Crystals that contain indium and their calculated density, transverse speed of sound and Poisson's ratio

The following table contains density, transverse speed of sound and Poisson's ratio for 13 crystals that contain indium. The values were calculated with SevenNet at the SevenNet-0 level.

| crystal | density (g/cm³) | transverse speed of sound (km/s) | Poisson's ratio |
|---|---|---|---|
| Li7InO4 (C2/m) | 2.4 | 1.993 | 0.390 |
| AlIn5P6 (Cm) | 4.3 | 2.608 | 0.289 |
| GaIn2P3 (Cc) | 4.5 | 2.520 | 0.301 |
| In3AsPN (Imm2) | 5.5 | 1.825 | 0.363 |
| AlGa3In2N6 (P1) | 6.0 | 3.617 | 0.294 |
| ScGaIn4N6 (P3m1) | 6.0 | 2.834 | 0.327 |
| YScInN3 (P3m1) | 6.2 | 3.360 | 0.300 |
| InBN2 (P-4m2) | 6.2 | 3.065 | 0.348 |
| ScInN2 (P4/nmm) | 6.4 | 3.787 | 0.283 |
| GaIn6N7 (R3m) | 6.5 | 2.784 | 0.312 |
| ScIn3 (Cu3Au type) | 6.9 | 1.033 | 0.442 |
| GaIn2BiO6 (R3) | 7.5 | 2.525 | 0.333 |
| InFe2Co4Pb (R-3m) | 10.2 | 1.868 | 0.406 |

The highest Poisson's ratio in the table is found for ScIn3 (0.442), the lowest for ScInN2 (0.283). The transverse speed of sound is mostly lower where the Poisson's ratio is higher. This tendency is not followed by InBN2 and GaIn2P3. Although InBN2 has the higher Poisson's ratio (0.348 against 0.301), its transverse speed of sound is higher (3.065 km/s against 2.520 km/s). ScGaIn4N6 and AlIn5P6 also depart from the tendency. Although a higher Poisson's ratio is found for ScGaIn4N6 (0.327 against 0.289), its transverse speed of sound is higher, with 2.834 km/s against 2.608 km/s for AlIn5P6.